For each of 19 point defects in crystals that contain zinc, the workflow calculated the distance to the site's neighbours and change in volume per atom with Stillinger-Weber, using LAMMPS. The results are collected in the following table.

| crystal | crystal structure | defect | mean distance to neighbours (Å) | change in volume (%) |
|---|---|---|---|---|
| Zn2TeSe | P-4m2 | S-doped, cell of 32 atoms | 2.40 | -2.086 |
| ZnCd3Te4 | P-43m | Se-doped, cell of 32 atoms | 2.62 | -1.291 |
| ZnCd5Hg2Se8 | Cm | S-doped, cell of 32 atoms | 2.55 | -0.673 |
| Zn3CdTeSe3 | Pmm2 | S-doped, cell of 32 atoms | 2.47 | -0.661 |
| Zn2Cd2Te3Se | R3m | S-doped, cell of 32 atoms | 2.58 | -0.619 |
| Zn4Cd2Te3S3 | Cm | Hg-doped, cell of 36 atoms | 2.63 | -0.019 |
| ZnCd7Se8 | P3m1 | Hg-doped, cell of 48 atoms | 2.62 | 0.076 |
| ZnCd2S3 | P3m1 | Hg-doped, cell of 24 atoms | 2.51 | 0.155 |
| ZnCd3S4 | P-43m | Se-doped, cell of 32 atoms | 2.55 | 0.706 |
| Zn2Hg2SeS3 | P3m1 | Cd-doped, cell of 48 atoms | 2.56 | 0.898 |
| Zn5Te4Se | R3m | Hg-doped, cell of 40 atoms | 2.73 | 0.905 |
| Zn6Te5S | Cm | Cd-doped, cell of 36 atoms | 2.76 | 1.066 |
| ZnHg2Te3 | Imm2 | Cd-doped, cell of 30 atoms | 2.79 | 1.242 |
| Zn3CdS4 | P-43m | Hg-doped, cell of 32 atoms | 2.51 | 1.290 |
| Zn3SeS2 | Imm2 | Cd-doped, cell of 30 atoms | 2.52 | 1.291 |
| Zn5HgTeS5 | P3m1 | Cd-doped, cell of 36 atoms | 2.51 | 1.319 |
| ZnCdSeS | R3m | Te-doped, cell of 28 atoms | 2.65 | 1.622 |
| Zn5SeS4 | I-4 | Hg-doped, cell of 30 atoms | 2.51 | 1.631 |
| ZnS | wurtzite | 25% Te | 2.59 | 12.386 |

The change in volume per atom gives little indication of the distance to the site's neighbours here, since the two do not follow each other in any clear way. Looking at the change in volume per atom column, ZnS with 25% Te stands at the top with 12.386 %, whereas S-doped Zn2TeSe, at -2.086 %, has the smallest change in volume per atom of the table.